The electron affinity and band gap of films that contain arsenic

The following table gives the electron affinity and band gap of 9 films that contain arsenic. Every value in it was calculated with HSE06@PBE in GPAW 26.7.0. The geometries used here come from an earlier relaxation with PBEsol, which is a different method.

| crystal | crystal structure | film | electron affinity (eV) | band gap (eV) |
|---|---|---|---|---|
| Si2As2O(010) | Cmc2_1 | 12.6 Å | 4.183 | 1.14 |
| Al2In2BAs5(010) | Cm | 7.9 Å | 4.027 | 1.47 |
| GaAlAs2(11-20) | P3m1 | 16.0 Å | 3.754 | 1.72 |
| In2AsP(110) | – | 8 Å, As at the surface | 3.564 | 1.71 |
| Mg2AsI(11-20) | R3m | 11.0 Å | 3.430 | 1.96 |
| Ga3As2P(100) | I-4m2 | 4.0 Å | 3.374 | 2.26 |
| LaZnAgAs2(11-20) | P3m1 | 6.4 Å | 3.130 | 0.97 |
| Sr3As4(010) | Fdd2 | 13.3 Å | 2.515 | 1.19 |
| NaMgAs(001) | P4/nmm | 14.2 Å | 1.703 | 1.69 |

At one end of the range in electron affinity stands Si2As2O(010) with 4.183 eV, at the other NaMgAs(001) with 1.703 eV. If there is a connection between electron affinity and band gap in these crystals, the table does not show it clearly.